# Formation energies across crystals that contain molybdenum, as calculated

For 11 crystals that contain molybdenum, the formation energies were calculated with PBEsol in Quantum ESPRESSO, and the table gathers the results. No calculation is behind the mean atomic mass. The formula of each crystal determines it.

| crystal | formation energy (eV/atom) | mean atomic mass (u) |
|---|---|---|
| Li2ZrMoO6 (R3) | −2.5140 | 30 |
| Sr2ZnMoO6 (Fm-3m) | −2.4348 | 43 |
| TaVMoO8 (Cm) | −2.3705 | 41 |
| TiMoN2 (R-3m) | −1.1649 | 43 |
| TaMo2B6 (P6/mmm) | −0.4604 | 49 |
| WMoC (Pca2_1) | −0.1594 | 97 |
| Al12Mo (Im-3) | −0.1144 | 32 |
| Al2Mo (I4/mmm) | −0.0870 | 50 |
| W3Mo2 (I4/mmm) | −0.0066 | 149 |
| IrMo3 (Pmm2) | 0.0509 | 120 |
| Cr5Mo3 (P4/mmm) | 0.0754 | 68 |

The highest formation energy in the table belongs to Cr5Mo3, at 0.0754 eV/atom, and the lowest formation energy to Li2ZrMoO6, at −2.5140 eV/atom. As a rule, though not without exceptions, the formation energy is higher where the mean atomic mass is higher. The rule does not hold for every pair. Sr2ZnMoO6 has a higher mean atomic mass than Al12Mo (43 u against 32 u), yet a lower formation energy (−2.4348 eV/atom against −0.1144 eV/atom). Comparing WMoC with Al2Mo gives one more exception. The higher mean atomic mass belongs to WMoC, at 97 u against 50 u, but its formation energy of −0.1594 eV/atom is still lower than the −0.0870 eV/atom of Al2Mo.